The Fermi velocity and mean nearest-neighbour distance given here for 11 crystals that contain bismuth are calculated values (PBE, VASP).

| crystal | structure | mean Fermi velocity (×10⁵ m/s) | mean nearest-neighbour distance (Å) |
|---|---|---|---|
| DyPdBi | half-Heusler | 0.58 | 2.934 |
| LiCeBi | half-Heusler | 1.01 | 2.957 |
| ErPtBi | half-Heusler | 1.13 | 2.935 |
| GaInBiAs | P3m1 | 3.22 | 2.692 |
| ZnSiBi2 | P3m1 | 4.03 | 2.714 |
| ScAlBi2 | R-3m | 5.08 | 2.984 |
| LuYBiAs | R3m | 6.59 | 2.949 |
| Mg2Bi | antifluorite | 6.84 | 3.090 |
| AgBi2 | P6/mmm | 9.03 | 3.216 |
| BiTe | rock salt | 11.51 | 3.252 |
| GaBi | rock salt | 12.39 | 3.001 |

Crystals with a higher Fermi velocity tend to have a larger mean nearest-neighbour distance, although not without exception. One deviation concerns ZnSiBi2 and LiCeBi: with 4.03 ×10⁵ m/s against 1.01 ×10⁵ m/s, ZnSiBi2 has the higher Fermi velocity, yet its mean nearest-neighbour distance, 2.714 Å, is smaller than the 2.957 Å of LiCeBi. With 3.252 Å, the mean nearest-neighbour distance of BiTe is the largest in the set. With 2.692 Å, that of GaInBiAs is the smallest.